### Calculated density and volume per atom for crystals that contain titanium

The table below lists density and volume per atom for 16 crystals that contain titanium, calculated with PET-OMAD-S in UPET.

| crystal | structure | density (g/cm³) | volume per atom (Å³) |
|---|---|---|---|
| Ti2SiPbO8 | P3m1 | 2.62 | 24.29 |
| Rb2NaTi2AgO6 | C2 | 4.55 | 15.01 |
| TiZnSb2 | R3m | 5.13 | 28.88 |
| TiNbAlC | P3m1 | 5.35 | 13.94 |
| TiNbB4 | P6/mmm | 5.84 | 8.73 |
| ZrTi | P-6m2 | 5.91 | 19.53 |
| Ti3NbSi2Ge2 | Pmm2 | 5.92 | 15.34 |
| TiPdSi2 | Pmc2_1 | 6.04 | 14.46 |
| Ti3WSi4 | Pmmm | 6.40 | 14.26 |
| Ti2TaVSi4 | Pmmm | 6.44 | 14.18 |
| TiTaSi4 | F222 | 6.70 | 14.08 |
| TiNbIr2O8 | Cmmm | 8.34 | 10.84 |
| Ti2TaNbN4 | P2/m | 8.91 | 9.92 |
| Ti2W2SiC3 | P-3m1 | 9.71 | 11.27 |
| TiRu3 | I4/mmm | 10.59 | 13.76 |
| Hf2TiN3 | P2/m | 11.52 | 10.74 |

TiZnSb2 has the largest volume per atom, 28.88 Å³, and TiNbB4 the smallest, 8.73 Å³. Crystals with a larger volume per atom mostly have a lower density. Compare TiTaSi4 and TiNbB4: TiTaSi4 has the larger volume per atom (14.08 Å³, 8.73 Å³), yet its density of 6.70 g/cm³ is higher than that of TiNbB4, 5.84 g/cm³. Although the atoms of TiTaSi4 take up more room than those of TiNbB4, TiTaSi4 is the denser crystal. Its atoms are heavier on average, 56.86 u against 30.67 u, and this outweighs the larger volume. The same deviation appears for TiPdSi2 and TiNbAlC. With 14.46 Å³ against 13.94 Å³, the volume per atom of TiPdSi2 is larger. Its density, 6.04 g/cm³, is nevertheless higher than that of TiNbAlC, 5.35 g/cm³. TiPdSi2 has the larger volume per atom, yet it is denser than TiNbAlC. The reason is the mean atomic mass: 52.61 u for TiPdSi2 against 44.94 u for TiNbAlC. Of the crystals, 5 contain niobium. Their volume per atom averages 11.75 Å³, against 16.41 Å³ for the remainder. With almost equal volume per atom (13.94 Å³, 13.76 Å³), TiNbAlC and TiRu3 still differ in density, at 5.35 g/cm³ and 10.59 g/cm³. Not every crystal here is known to be makeable, since calculations of this kind do not show that. Some exist only on paper.